## Mean nearest-neighbour distance, band gap and effective hole mass of crystals of space group C2/c

The values in this table were calculated, not taken from elsewhere: mean nearest-neighbour distance, band gap and effective hole mass for 13 crystals of space group C2/c, from PBEsol runs in VASP 6.6.1.

```
crystal    mean nearest-neighbour distance (Å)  band gap (eV)  hole mass (mₑ)
AlAuO3                                    1.94           1.28            1.74
Na2GeO2                                   2.01           1.55            3.48
YAl2N3                                    2.05           1.58            0.48
AlAgW2O8                                  1.88           1.75            1.84
CeSnO4                                    2.08           1.87            2.00
SbO2                                      2.01           2.20            1.27
ScGaO3                                    1.87           2.76            2.44
NaGaGe2O6                                 1.83           2.83            3.71
GdB3O6                                    1.47           3.07            2.02
MgSe2O5                                   1.76           3.26            1.91
Mg2Te3O8                                  1.93           3.35            1.38
NaGaSi2O6                                 1.73           4.38            2.96
LuScSi2O7                                 1.73           4.47            2.91
```

There was a general tendency for a larger mean nearest-neighbour distance to go with a smaller band gap. One exception was CeSnO4: its mean nearest-neighbour distance was larger than that of AlAuO3 (2.08 Å against 1.94 Å), yet its band gap was larger (1.87 eV against 1.28 eV).